We calculated the outward shift of the neighbours and defect formation energy of 14 point defects in crystals that contain gallium with SevenNet-l3i5 as implemented in SevenNet 0.13.0, and the values are collected in the table.

| crystal | crystal structure | defect | mean outward shift of neighbours (Å) | defect formation energy (eV) |
|---|---|---|---|---|
| Al3GaO6 | R3 | Al vacancy (site 1 of 3), cell of 39 atoms | 0.15 | 11.40 |
| Ga3AlN4 | P-43m | Al vacancy, cell of 31 atoms | 0.18 | 9.06 |
| Ga4InAs5 | R3m | As vacancy (site 3 of 5), cell of 29 atoms | 0.00 | 2.70 |
| Ga5As4P | R3m | As vacancy (site 4 of 4), cell of 29 atoms | -0.10 | 2.61 |
| AlGaInP3 | Cm | Al-on-P antisite (next to 2 Al, 1 Ga and 1 In), cell of 36 atoms | 0.15 | 2.50 |
| GaAlP2 | R3m | Al-on-P antisite (next to 1 Al and 3 Ga), cell of 28 atoms | 0.14 | 2.30 |
| GaCuSeS | Cc | Se vacancy, +0.75% biaxial strain in the (001) plane, cell of 31 atoms | -0.02 | 2.26 |
| Al2GaInP4 | R3m | Ga-on-P antisite (next to 3 Al and 1 Ga), cell of 32 atoms | 0.11 | 2.21 |
| GaSb | zinc blende | Sb vacancy, cell of 31 atoms | -0.39 | 1.67 |
| AlGa5Se3S3 | – | Se-on-Ga antisite (next to 1 Al, 2 S and 1 Se), sheet, cell of 36 atoms | 0.22 | 1.51 |
| Ga2InSb2P | Imm2 | Sb-on-Ga antisite (next to 2 P and 2 Sb), cell of 30 atoms | 0.21 | 1.13 |
| Al5GaSb6 | Pm | Ga-on-Sb antisite (site 3 of 6), cell of 24 atoms | -0.08 | 1.04 |
| Ga2AsN | R3m | As vacancy, cell of 27 atoms | -0.29 | 0.55 |
| AlGa4As5 | R3m | Ga-on-Al antisite, cell of 40 atoms | 0.01 | 0.31 |

No clear relation between the outward shift of the neighbours and the defect formation energy was found in this table. The mean outward shift of the neighbours was 0.11 Å among the 8 crystals that contain aluminium and -0.10 Å among those that did not. The outward shift of the neighbours ranged from -0.39 Å for the Sb vacancy in GaSb to 0.22 Å for the Se-on-Ga antisite in AlGa5Se3S3. Only neutral defects were considered, with energies referenced to exchange of atoms with the pure elements.